## Table of calculated transverse speed of sound and volume per atom: crystals of four elements

The transverse speed of sound and volume per atom of 12 crystals of four elements are listed in the table below. All values were calculated with MACE-MPA-0+D3(BJ) in MACE 0.3.16.

```
crystal     structure  transverse speed of sound (km/s)  volume per atom (Å³)
CaHfAl2O6      P4/mmm                              4.47                   9.8
Zn2AlGa3O8       R-3m                              3.71                  10.4
SrTi2SnO6       Fm-3m                              4.32                  12.1
Sc2GaInO6       P-6m2                              3.53                  12.2
Y7ScIn4N12     I4/mmm                              4.03                  13.7
HfIn2SiO7          Cm                              2.61                  13.8
LaGaBi2O6          R3                              2.06                  14.9
HfMnIrGe        F-43m                              1.51                  15.0
AlGa2InS6          Cm                              2.83                  20.1
ZrHfTi2Se8         Pm                              2.18                  21.2
AlGa3SbAs3        R3m                              2.47                  24.2
SrHgPBr          Pmm2                              1.70                  30.5
```

Across the table, a larger volume per atom mostly coincides with a lower transverse speed of sound. The tendency does not hold for AlGa3SbAs3 and HfMnIrGe. With a volume per atom of 24.2 Å³, AlGa3SbAs3 exceeds HfMnIrGe (15.0 Å³), but its transverse speed of sound, 2.47 km/s, is higher than that of HfMnIrGe, 1.51 km/s. In the comparison of AlGa2InS6 with LaGaBi2O6, a similar deviation is observed. The larger volume per atom is found for AlGa2InS6, with 20.1 Å³ against 14.9 Å³, while the transverse speed of sound of AlGa2InS6, 2.83 km/s, is higher than the 2.06 km/s calculated for LaGaBi2O6. The highest transverse speed of sound in the table is found for CaHfAl2O6 (4.47 km/s), and the lowest transverse speed of sound for HfMnIrGe (1.51 km/s). The 6 crystals that contain oxygen have a mean transverse speed of sound of 3.45 km/s, compared with 2.45 km/s for the remaining crystals. Nearly matching volumes per atom (13.7 Å³ and 13.8 Å³) are found for Y7ScIn4N12 and HfIn2SiO7, yet their transverse speeds of sound of 4.03 km/s and 2.61 km/s are clearly distinct.